The table lists work function and mean nearest-neighbour distance for 10 films that contain niobium, calculated with PBEsol in the unnamed plane-wave code.

| crystal | crystal structure | film | work function (eV) | mean nearest-neighbour distance (Å) |
|---|---|---|---|---|
| TaNb3C4(11-20) | R-3m | 7.9 Å | 3.931 | 2.140 |
| TaNbC2(010) | C2/m | 7.9 Å | 3.982 | 2.138 |
| NbP(110) | I4_1md | 8.2 Å | 4.000 | 2.461 |
| Ta2Nb3Si5C10(11-20) | – | 8 Å, Ta at the surface | 4.180 | 1.900 |
| Nb2WCN2(010) | Amm2 | 5.9 Å | 4.218 | 2.098 |
| Nb10Si6As9P5(010) | – | 8 Å, Si at the surface | 4.283 | 2.502 |
| Nb2As3P(010) | Cm | 5.0 Å | 4.368 | 2.495 |
| TaNb2VRu4(010) | – | 12 Å, V at the surface | 4.742 | 2.556 |
| NbW(010) | Cmmm | 6.8 Å | 4.773 | 2.733 |
| Ta2NbTe6(010) | C2/m | 5.4 Å | 5.116 | 2.672 |

Where the work function is larger, the mean nearest-neighbour distance is mostly larger as well. Ta2Nb3Si5C10(11-20) departs from this. Its work function is larger than that of TaNb3C4(11-20) (4.180 eV against 3.931 eV), yet its mean nearest-neighbour distance is smaller (1.900 Å against 2.140 Å). NbW(010) has the largest mean nearest-neighbour distance in the table, 2.733 Å. The smallest mean nearest-neighbour distance, 1.900 Å, belongs to Ta2Nb3Si5C10(11-20).